# Density of states near the Fermi level, formation energy and net spin moment per atom of crystals of space group P4/mmm

The table gives density of states near the Fermi level, formation energy and net spin moment per atom for 8 crystals of space group P4/mmm, calculated with PBEsol in VASP.

```
crystal    DOS within 0.2 eV of the Fermi level (states/eV per atom)  formation energy (eV/atom)  net moment per atom (μB)
Fe4Co3Ni                                                       1.014                      0.0093                       2.1
Fe4Co5Ni                                                       0.880                      0.0080                       2.0
Fe6RuGe                                                        1.018                     -0.0025                       1.6
Fe2Mo2N                                                        0.942                     -0.1040                       0.2
ScCrGa2                                                        0.685                     -0.2287                       0.7
MnGa2Ir                                                        0.380                     -0.2534                       0.6
Ca2MnZnO6                                                      0.797                     -1.9434                       0.2
Mg2VFeO6                                                       0.269                     -1.9522                       0.2
```

Where the formation energy is higher, the net spin moment per atom is mostly larger too. An exception is Fe2Mo2N. Its formation energy, -0.1040 eV/atom, is higher than that of MnGa2Ir, -0.2534 eV/atom, but its net spin moment per atom, 0.2 μB, is smaller than the 0.6 μB of MnGa2Ir.